The table below lists the calculated substitution energy and distance to the site's neighbours of 12 point defects in crystals that contain calcium, obtained with PBEsol in the unnamed code.

<table>
<tr><th>crystal</th><th>crystal structure</th><th>defect</th><th>substitution energy (eV)</th><th>mean distance to neighbours (Å)</th></tr>
<tr><td>Ca3SiO5</td><td>R3m</td><td>N-doped, cell of 27 atoms</td><td>5.571</td><td>1.7358</td></tr>
<tr><td>Ca2Sn3O8</td><td>C2/m</td><td>Ga-doped, cell of 26 atoms</td><td>1.703</td><td>2.0084</td></tr>
<tr><td>CaCdGeP2</td><td>P6_3mc</td><td>Al-doped, cell of 30 atoms</td><td>-1.089</td><td>2.4080</td></tr>
<tr><td>CaLiSn</td><td>P-6m2</td><td>Zn-doped, cell of 36 atoms</td><td>-0.008</td><td>2.7589</td></tr>
<tr><td>Ca4GeN4</td><td>P2_1/c</td><td>Sb-doped, cell of 36 atoms</td><td>2.263</td><td>2.0173</td></tr>
<tr><td>CaC2</td><td>C2/m</td><td>B-doped, cell of 24 atoms</td><td>2.469</td><td>1.3709</td></tr>
<tr><td>Ca2CuBr2O2</td><td>–</td><td>S-doped, sheet, cell of 28 atoms</td><td>1.818</td><td>2.7164</td></tr>
<tr><td>SrCa4O5</td><td>C2/m</td><td>S-doped, cell of 30 atoms</td><td>3.050</td><td>2.6364</td></tr>
<tr><td>CaFe2As2</td><td>I4/mmm</td><td>Ru-doped, cell of 25 atoms</td><td>0.027</td><td>2.3694</td></tr>
<tr><td>CaCu2O3</td><td>Pmmn</td><td>Sr-doped, cell of 48 atoms</td><td>0.347</td><td>2.5059</td></tr>
<tr><td>CaO</td><td>rock salt</td><td>As-doped, cell of 32 atoms</td><td>8.018</td><td>2.6318</td></tr>
<tr><td>Ca3As2P</td><td>P-62m</td><td>Li-doped, cell of 36 atoms</td><td>1.803</td><td>2.9313</td></tr>
</table>

Comparing distance to the site's neighbours with substitution energy row by row, no consistent pattern appears. Both S-doped SrCa4O5 and As-doped CaO have close values of distance to the site's neighbours (2.6364 Å and 2.6318 Å), yet S-doped SrCa4O5 has a substitution energy of 3.050 eV and As-doped CaO one of 8.018 eV. Reading down the column, Li-doped Ca3As2P has the largest distance to the site's neighbours, 2.9313 Å, and B-doped CaC2 the smallest, 1.3709 Å. We treat the defects as neutral and take their energies for exchange of atoms with the pure elements.